A table of band gaps for crystals that contain fluorine

Collected here are 10 crystals that contain fluorine together with their band gaps, as calculated in VASP with PBEsol. The crystal structures had been relaxed beforehand with a different method, PBE. The column with the mean atomic mass comes from the formula of each crystal, not from the calculations.

| crystal | structure | band gap (eV) | mean atomic mass (u) |
|---|---|---|---|
| BaSnF6 | R-3 | 5.61 | 46.3 |
| BiF3 | Pnma | 4.52 | 66.5 |
| Na3HF2 | C2/m | 4.04 | 18.0 |
| CsPbF3 | Amm2 | 2.98 | 79.4 |
| CdF2 | fluorite | 2.72 | 50.1 |
| CoNiF4 | Cmmm | 0.27 | 32.3 |
| K2PdF4 | I4/mmm | 0.00 | 37.2 |
| Zn4S5F3 | Imm2 | 0.00 | 39.9 |
| Cs2AgF4 | I4/mmm | 0.00 | 64.2 |
| Na2WCl2F4 | P4/mmm | 0.00 | 41.9 |

Knowing the band gap of one of these crystals tells us little about its mean atomic mass.